Calculated density of states near the Fermi level and work function of films with (11-20) faces

The following table covers 12 films with (11-20) faces. The density of states near the Fermi level and work function given there were calculated in SIESTA with WC. For the structures themselves, I relied on an earlier relaxation with PBEsol.

| crystal | crystal structure | film | DOS within 0.2 eV of the Fermi level (states/eV per atom) | work function (eV) |
|---|---|---|---|---|
| V2PC(11-20) | P6_3/mmc | 4.6 Å | 0.8 | 4.232 |
| AlAg(11-20) | R-3m | 7.3 Å | 0.3 | 4.285 |
| CoCu(11-20) | WC type | 3.7 Å | 1.1 | 4.447 |
| TiTaC2(11-20) | R-3m | 7.7 Å | 0.3 | 3.792 |
| CoNiSi4(11-20) | R-3m | 5.7 Å | 0.6 | 4.810 |
| Si3C(11-20) | R3m | 8.3 Å | 0.3 | 4.594 |
| Mn2BiAs(11-20) | P-6m2 | 5.7 Å | 0.6 | 4.219 |
| YSi2(11-20) | P6/mmm | 6.1 Å | 0.4 | 3.889 |
| CrPtTe2(11-20) | P-3m1 | 8.3 Å | 0.7 | 4.589 |
| CdSnTe2(11-20) | R-3m | 6.5 Å | 0.3 | 4.508 |
| TaVC(11-20) | P3m1 | 4.5 Å | 0.9 | 3.425 |
| Ru2N(11-20) | R-3m | 5.4 Å | 0.8 | 5.507 |

At 5.507 eV, the work function of Ru2N(11-20) is the largest in the table. That of TaVC(11-20), at 3.425 eV, is the smallest. I see no clear relation between the work function and the density of states near the Fermi level in this table. For V2PC(11-20) and AlAg(11-20), the work function hardly differs (4.232 eV against 4.285 eV), while the density of states near the Fermi level differs clearly (0.8 states/eV per atom against 0.3 states/eV per atom).